Density, band gap, formation energy and volume per atom of crystals that contain scandium

Here is a table of 18 crystals that contain scandium with their density, band gap, formation energy and volume per atom, all calculated with r2SCAN+rVV10 in the unnamed plane-wave code. It is worth remembering that a calculation of this type cannot say whether a crystal can be made. Some of the ones listed here exist only on paper.

| crystal | density (g/cm³) | band gap (eV) | formation energy (eV/atom) | volume per atom (Å³) |
|---|---|---|---|---|
| ScZnPt (Cmcm) | 9.999 | 0.00 | -1.009 | 16.91 |
| LuSc3Au4Sn4 (P-43m) | 9.625 | 0.22 | -0.873 | 22.61 |
| ScZnAu (Cmcm) | 9.597 | 0.00 | -0.671 | 17.72 |
| Ba2ScTaO6 (Fm-3m) | 7.156 | 3.64 | -3.578 | 13.84 |
| ScIn3O6 (R3) | 6.504 | 2.79 | -2.382 | 12.39 |
| ScInN2 (P3m1) | 5.579 | 1.12 | -1.072 | 13.97 |
| Sc2GaInO6 (R3) | 5.452 | 4.44 | -2.930 | 11.28 |
| Sc4In2Sb3N3 (P3m1) | 5.280 | 0.00 | -0.720 | 21.40 |
| Sc2Te2Se (R-3m) | 5.130 | 0.44 | -1.562 | 27.46 |
| Sc2TeSe2 (R-3m) | 4.732 | 1.31 | -1.731 | 26.35 |
| Sc6GaN7 (C2/m) | 4.694 | 0.64 | -1.959 | 11.05 |
| YSc4N5 (Immm) | 4.693 | 0.33 | -2.183 | 11.99 |
| Sc2GaC2 (I4/mmm) | 4.470 | 0.00 | -0.551 | 13.65 |
| Sc2O3 (R3m) | 3.766 | 3.44 | -3.777 | 12.16 |
| ScAlN2 (P-6m2) | 3.564 | 2.20 | -1.677 | 11.64 |
| Sc3AlO (Pm-3m) | 3.560 | 0.00 | -1.619 | 16.59 |
| ScBP2 (P-3m1) | 3.252 | 0.00 | -0.502 | 15.03 |
| ScB3N4 (Imm2) | 2.885 | 0.00 | -0.612 | 9.60 |

Splitting the table helps here: the 5 crystals that contain oxygen average 2.86 eV in band gap, the others 0.48 eV. The formation energy and the band gap broadly run in opposite directions here. A higher formation energy usually means a smaller band gap, though not in every case. The trend does not hold everywhere. LuSc3Au4Sn4 has a higher formation energy than Sc3AlO (-0.873 eV/atom vs. -1.619 eV/atom), and still its band gap (0.22 eV) is larger than that of Sc3AlO (0.00 eV).